## Computed densities of states near the Fermi level for crystals of three elements

For 14 crystals of three elements, I ran PBE calculations in GPAW and collected the densities of states near the Fermi level in the table below. Before these calculations, the structures had been relaxed with PBEsol. The mean atomic mass is given by the composition, so it does not come out of the calculations.

```
crystal    structure  mean atomic mass (u)  DOS within 0.2 eV of the Fermi level (states/eV per atom)
LiTlIr2     P6_3/mmc                 148.9                                                       1.03
LaCu4Pd          R3m                  83.3                                                       0.51
TaNbC           P3m1                  95.3                                                       0.30
NiRuGe      P6_3/mmc                  77.5                                                       0.83
LiAg2F6         P321                  37.4                                                       0.45
VCdO3           P4mm                  42.3                                                       0.47
PdIrGe      P6_3/mmc                 123.8                                                       0.54
TiNbCo4        F-43m                  62.8                                                       1.50
Ni3Sn2Sb2       C2/m                  93.9                                                       0.42
ReWS6         P4/mmm                  70.3                                                       0.77
CoAgSn8         C222                 111.6                                                       0.39
HfAgSi2       P4/nmm                  85.6                                                       0.37
In2PN            R3m                  68.7                                                       0.12
Ag2PtH2         Immm                  82.6                                                       0.14
```

TiNbCo4 has the highest density of states near the Fermi level in the table at 1.50 states/eV per atom, and In2PN the lowest density of states near the Fermi level at 0.12 states/eV per atom. In this table the density of states near the Fermi level and the mean atomic mass show no clear relation.